**Point defects in crystals that contain copper: density of states near the Fermi level and change in volume per atom**

The table below gives the density of states near the Fermi level and change in volume per atom of 10 point defects in crystals that contain copper, as calculated with PBEsol in VASP.

| crystal | crystal structure | defect | DOS within 0.4 eV of the Fermi level (states/eV per atom) | change in volume (%) |
|---|---|---|---|---|
| CuBi2 | I4/mcm | Pt-doped, cell of 24 atoms | 0.470 | 0.239 |
| Al5Cu | P-3m1 | Ge-doped, cell of 24 atoms | 0.390 | 0.264 |
| MnCuSb | I-4m2 | Ge-doped, cell of 24 atoms | 0.384 | -1.978 |
| GaCuS2 | R-3m | Hg-doped, cell of 28 atoms | 0.379 | 2.013 |
| Al2Cu | P2/m | Zn-doped, cell of 36 atoms | 0.315 | -0.402 |
| BaCuO2 | Cmcm | 6.25% N | 0.293 | 0.528 |
| Cu2AgSn | Amm2 | 25% As | 0.275 | -1.318 |
| Cu3Sn | Pmmn | 4.17% Ag | 0.260 | 1.432 |
| Al2NiCu | P4/mmm | 25% Ag | 0.245 | 3.089 |
| Al3Cu2Ir | Cmmm | Zn-doped, cell of 24 atoms | 0.240 | -0.182 |

At the upper end of the range in density of states near the Fermi level stands Pt-doped CuBi2, with 0.470 states/eV per atom. At the lower end stands Zn-doped Al3Cu2Ir, with 0.240 states/eV per atom. The values of the change in volume per atom and those of the density of states near the Fermi level vary independently of one another, as far as this table shows.